To get a feel for how such data can be read, we start from a table of 9 point defects in crystals that contain tellurium. Their outward shift of the neighbours and maximum shift of a host atom were calculated with rev-vdW-DF2 in Quantum ESPRESSO.

| crystal | crystal structure | defect | mean outward shift of neighbours (Å) | max. shift of a host atom (Å) |
|---|---|---|---|---|
| TaMoTe2Se2 | P3m1 | Se vacancy (next to 3 Mo), cell of 23 atoms | -0.015 | 0.05 |
| GeBi3SbTe7 | P3m1 | Te-on-Bi antisite (site 1 of 3), cell of 36 atoms | -0.037 | 0.07 |
| MoTe2 | P6_3/mmc | Te vacancy, cell of 23 atoms | -0.087 | 0.11 |
| Mo2TeSe3 | P3m1 | Mo-on-Se antisite (site 2 of 3), cell of 24 atoms | -0.124 | 0.13 |
| AlGe2SbTe5 | P3m1 | Al-on-Te antisite (next to 3 Al and 3 Ge), cell of 36 atoms | -0.126 | 0.21 |
| Sc2Ge2Te5 | P-3m1 | Ge-on-Te antisite (next to 6 Ge), cell of 36 atoms | -0.267 | 0.27 |
| Te | P3_221 | Te vacancy, +1.6% biaxial strain in the (0001) plane, cell of 26 atoms | -0.396 | 0.43 |
| ScGe2SbTe5 | P3m1 | Ge vacancy (site 2 of 2), cell of 35 atoms | -0.001 | 0.47 |
| TiMoTe2Se2 | P-6m2 | Te vacancy, cell of 23 atoms | 0.294 | 0.60 |

Of all the crystals listed, the Te vacancy in TiMoTe2Se2 has the largest outward shift of the neighbours (0.294 Å) and the Te vacancy in Te the smallest (-0.396 Å). Sorting the table by outward shift of the neighbours leaves the values of maximum shift of a host atom in no recognisable order, so the two appear unrelated in this set. The mean outward shift of the neighbours is 0.052 Å for the 3 crystals that contain selenium and -0.152 Å for the crystals that remain.